We calculate the lattice parameter a, density and formation energy of 7 crystals of space group R-3m that contain carbon with vdW-DF-C09, using SIESTA, and collect the results in the table below. The formula alone fixes the mean atomic mass, so this column does not come from the calculations.

| crystal | mean atomic mass (u) | a (Å) | density (g/cm³) | formation energy (eV/atom) |
|---|---|---|---|---|
| SiC | 20.0 | 2.87 | 3.02 | 0.453 |
| Zr5Al2C3 | 54.6 | 3.31 | 5.56 | -0.831 |
| Hf5Al2C3 | 98.2 | 3.26 | 10.43 | -0.850 |
| Ti5Al2C3 | 32.9 | 3.06 | 4.19 | -0.866 |
| Zr5C2N3 | 52.2 | 3.26 | 7.06 | -1.809 |
| Ti5C2N3 | 30.5 | 3.01 | 5.27 | -1.814 |
| Hf5C2N3 | 95.8 | 3.22 | 13.46 | -1.823 |

Zr5Al2C3 has the largest lattice parameter a in the table, 3.31 Å, and SiC has the smallest, 2.87 Å. In general, a higher mean atomic mass goes with a larger lattice parameter a in this table. Compare Hf5Al2C3 and Zr5Al2C3: the mean atomic mass is 98.2 u for Hf5Al2C3 and 54.6 u for Zr5Al2C3, while the lattice parameter a is 3.26 Å and 3.31 Å. So Hf5Al2C3 has the higher mean atomic mass but a smaller lattice parameter a. Only one element changes in Ti5Al2C3 3.06 Å, Zr5Al2C3 3.31 Å, Hf5Al2C3 3.26 Å, moving down its group, yet the lattice parameter a goes up at some steps and down at others.